# Computed electron affinity, band gap and ionisation energy across sheets that contain sulfur

The table lists electron affinity, band gap and ionisation energy for 8 sheets that contain sulfur, all calculated with HSEsol in VASP 6.6.1. Before these runs the structures were relaxed with a different method, PBE+D3(BJ).

```
crystal          form  electron affinity (eV)  band gap (eV)  ionisation energy (eV)
ZrSnS4       2 layers                   6.287            0.9                     7.2
ScInS3   single layer                   5.656            1.5                     7.1
ZrHfS4   single layer                   5.132            1.8                     7.0
PtS2         5 layers                   4.979            0.7                     5.7
TiS3     single layer                   4.780            1.1                     5.9
InS          2 layers                   4.460            2.2                     6.7
WMoS4        3 layers                   4.070            1.6                     5.7
WS2          2 layers                   3.793            1.9                     5.7
```

The largest electron affinity in the table is that of ZrSnS4 (6.287 eV), the smallest that of WS2 (3.793 eV). Most crystals with a higher ionisation energy have a larger electron affinity too, but the trend is not strict. Compare InS with PtS2: InS has the higher ionisation energy (6.7 eV against 5.7 eV) but the smaller electron affinity (4.460 eV against 4.979 eV).